For 11 films with (100) faces, the net spin moment per atom and mean nearest-neighbour distance were calculated with PBEsol in Quantum ESPRESSO and collected in the table below.

```
crystal       crystal structure    film  net moment per atom (μB)  mean nearest-neighbour distance (Å)
Co6Pd(100)                 C2/m  11.8 Å                       1.5                                2.378
Co3Pd(100)                 Imm2   3.9 Å                       1.5                                2.349
MnFeNi2(100)              I-4m2   3.5 Å                       2.1                                2.346
CoF2(100)                rutile   6.9 Å                       1.0                                1.957
FeCoB2(100)              Pmn2_1   9.0 Å                       0.3                                1.925
CaMnO3(100)                Pnma   5.3 Å                       0.6                                1.883
NbCrO4(100)               I-4m2   3.9 Å                       0.5                                1.875
TiCrO4(100)                Cmmm  12.7 Å                       0.3                                1.832
VO2(100)                 rutile   6.8 Å                       0.3                                1.822
TiVO4(100)                 Cmmm   6.4 Å                       0.2                                1.818
LiMnPO4(100)                I-4   9.7 Å                       0.7                                1.658
```

The largest net spin moment per atom was calculated for MnFeNi2(100), at 2.1 μB, and the smallest net spin moment per atom for TiVO4(100), at 0.2 μB. A larger mean nearest-neighbour distance mostly went together with a larger net spin moment per atom. Compared with LiMnPO4(100), FeCoB2(100) had a larger mean nearest-neighbour distance, 1.925 Å against 1.658 Å, but a smaller net spin moment per atom, 0.3 μB against 0.7 μB, contrary to the tendency.